# Table of lattice parameter a and electron mean free path at 300 K for crystals of space group P2 that contain silicon

This table contains 8 crystals of space group P2 that contain silicon together with their lattice parameter a and electron mean free path at 300 K, each calculated with PBEsol as implemented in the unnamed plane-wave code.

| crystal | a (Å) | electron mean free path at 300 K (nm) |
|---|---|---|
| ZrTaMoSi6 | 4.7634 | 8.3 |
| ZrTiWSi6 | 4.7507 | 14.8 |
| HfTiWSi6 | 4.7352 | 15.3 |
| ZrTaVSi6 | 4.7287 | 14.2 |
| ZrTaNbSi6 | 4.8134 | 16.9 |
| TiNbWSi6 | 4.6934 | 7.8 |
| ZrTiTaSi6 | 4.7848 | 14.4 |
| TiVWSi6 | 4.6084 | 6.6 |

The lattice parameter a ranges from 4.6084 Å for TiVWSi6 to 4.8134 Å for ZrTaNbSi6. With some exceptions, the crystals with a larger lattice parameter a are also those with a longer electron mean free path at 300 K.

Although the lattice parameter a of ZrTaMoSi6 (4.7634 Å) is larger than that of HfTiWSi6 (4.7352 Å), the electron mean free path at 300 K of ZrTaMoSi6 (8.3 nm) is shorter than that of HfTiWSi6 (15.3 nm). The 5 crystals that contain zirconium have a mean lattice parameter a of 4.7682 Å, compared with 4.6790 Å for the others.